A table of minimum optical phonon frequency, formation energy, mean nearest-neighbour distance and Debye temperature for crystals of space group Pnma that contain silicon

In this example we computed the minimum optical phonon frequency, formation energy, mean nearest-neighbour distance and Debye temperature of 12 crystals of space group Pnma that contain silicon. Every calculation used PBEsol and was run in VASP 6.6.1.

| crystal | min. optical phonon at Γ (cm⁻¹) | formation energy (eV/atom) | mean nearest-neighbour distance (Å) | elastic Debye temperature (K) |
|---|---|---|---|---|
| TiNiSi | 157.3 | -0.913 | 2.375 | 619.5 |
| TiCoSi | 129.9 | -0.887 | 2.369 | 606.9 |
| ZrNiSi | 143.1 | -0.982 | 2.459 | 536.3 |
| ZrMoSi | 130.8 | -0.777 | 2.585 | 498.5 |
| ZrPdSi | 110.0 | -1.088 | 2.560 | 469.8 |
| HfFeSi | 103.8 | -0.856 | 2.436 | 436.8 |
| TiPtSi | 77.5 | -1.080 | 2.463 | 433.5 |
| ScPdSi | 79.3 | -1.040 | 2.569 | 409.0 |
| PdSi | 95.8 | -0.626 | 2.430 | 404.6 |
| TaPtSi | 59.4 | -0.771 | 2.464 | 320.4 |
| LaSi | 79.3 | -0.778 | 2.800 | 312.0 |
| LuPtSi | 82.5 | -1.228 | 2.609 | 304.2 |

The highest Debye temperature in the table belonged to TiNiSi, with 619.5 K, and the lowest to LuPtSi, with 304.2 K. As a rule, a higher Debye temperature went along with a higher minimum optical phonon frequency in this table. The rule was a tendency, and it had exceptions. The trend did not hold for every pair. TiPtSi had the higher Debye temperature (433.5 K against 304.2 K), yet its minimum optical phonon frequency (77.5 cm⁻¹) was lower than that of LuPtSi (82.5 cm⁻¹). The mean Debye temperature was 553.3 K for the 3 crystals that contain titanium and 410.2 K for all the others.